### Calculated density, band gap and mean nearest-neighbour distance of crystals that contain oxygen

The table below lists the calculated density, band gap and mean nearest-neighbour distance of 6 crystals that contain oxygen. All values were obtained with LDA in Quantum ESPRESSO 7.5.

| crystal | structure | density (g/cm³) | band gap (eV) | mean nearest-neighbour distance (Å) |
|---|---|---|---|---|
| PbO2 | rutile | 9.64 | 0.0 | 2.1430 |
| IrO2 | rutile | 12.02 | 0.0 | 1.9409 |
| Zn3CdO4 | P-4m2 | 6.29 | 0.2 | 1.9761 |
| BaSrO2 | P4/mmm | 5.78 | 1.9 | 2.6414 |
| ZrAl2PbO6 | P4/mmm | 7.53 | 1.8 | 1.9695 |
| BaPdO2 | P4/mmm | 7.55 | 0.0 | 2.2030 |

In general, the band gap is smaller where the density is higher, although the trend is not strict. An exception is ZrAl2PbO6: its density is higher than that of Zn3CdO4 (7.53 g/cm³ against 6.29 g/cm³), yet its band gap is larger (1.8 eV against 0.2 eV).

Calculations with LDA generally underestimate band gaps compared with measured ones.